Using FLEUR MaX-R8.1 with PW91, the minimum direct gaps were calculated for 14 crystals of space group Cmmm. The table below shows what came out. These calculations did not relax the structures themselves. The structures had already been relaxed with PBEsol. The mean atomic mass is not a result of the calculations. It follows directly from the chemical formula.

| crystal | minimum direct gap (eV) | mean atomic mass (u) |
|---|---|---|
| Mg3ZnO4 | 3.48 | 25.29 |
| SiGeO4 | 3.10 | 27.45 |
| HfSnO4 | 2.41 | 60.20 |
| InTl2I3 | 1.36 | 150.71 |
| ZrSnO4 | 2.22 | 45.66 |
| TiSiO4 | 1.12 | 23.32 |
| TiSnO4 | 1.76 | 38.43 |
| SnSiO4 | 2.15 | 35.13 |
| ZrSiO4 | 1.47 | 30.55 |
| ZrGeO4 | 1.44 | 37.98 |
| ZrHfO4 | 3.70 | 55.62 |
| HfTiO4 | 2.28 | 48.39 |
| TiGeO4 | 1.29 | 30.75 |
| HfSiO4 | 1.94 | 45.10 |

The crystal with the largest minimum direct gap is ZrHfO4 (3.70 eV), and the one with the smallest minimum direct gap is TiSiO4 (1.12 eV). It is natural to ask whether the minimum direct gap and the mean atomic mass are linked. For the crystals in this table, there is no clear sign that they are. On average, the minimum direct gap is 1.61 eV for the 4 crystals that contain titanium and 2.33 eV for all the others.